In the following table, 12 films that contain tellurium are compared by their surface energy and mean nearest-neighbour distance. These values come from calculations with PET-OMAD-S in UPET.

<table>
<tr><th>crystal</th><th>crystal structure</th><th>film</th><th>surface energy (J/m²)</th><th>mean nearest-neighbour distance (Å)</th></tr>
<tr><td>Cd2TeSe(11-20)</td><td>P3m1</td><td>6.8 Å</td><td>0.256</td><td>2.6356</td></tr>
<tr><td>PdTe(11-20)</td><td>NiAs type</td><td>6.2 Å</td><td>0.608</td><td>2.6664</td></tr>
<tr><td>ZnCdTeSe(11-20)</td><td>R3m</td><td>15.3 Å</td><td>0.319</td><td>2.5144</td></tr>
<tr><td>CdSnTe2(11-20)</td><td>R-3m</td><td>4.4 Å</td><td>0.195</td><td>2.8213</td></tr>
<tr><td>Ca2Ge2Te3Se3(010)</td><td>Cm</td><td>7.2 Å</td><td>0.291</td><td>2.6505</td></tr>
<tr><td>CdTe(11-20)</td><td>wurtzite</td><td>7.0 Å</td><td>0.243</td><td>2.7623</td></tr>
<tr><td>Pb5TeSe2S2(100)</td><td>I4mm</td><td>8.6 Å</td><td>0.279</td><td>2.8316</td></tr>
<tr><td>Be2Cd2HgTe5(11-20)</td><td>R3m</td><td>6.4 Å</td><td>0.224</td><td>2.5846</td></tr>
<tr><td>RuTe2(001)</td><td>Pa-3</td><td>12.9 Å</td><td>0.976</td><td>2.5883</td></tr>
<tr><td>Pb2TeSe(11-20)</td><td>R-3m</td><td>6.7 Å</td><td>0.554</td><td>3.0190</td></tr>
<tr><td>RbMo3Te3(0001)</td><td>P6_3/m</td><td>4.6 Å</td><td>0.758</td><td>2.7662</td></tr>
<tr><td>PdTeSe(11-20)</td><td>P3m1</td><td>7.8 Å</td><td>0.819</td><td>2.5452</td></tr>
</table>

The largest mean nearest-neighbour distance is found for Pb2TeSe(11-20) and the smallest for ZnCdTeSe(11-20), with values of 3.0190 Å and 2.5144 Å. No clear tendency links the surface energy to the mean nearest-neighbour distance in these results.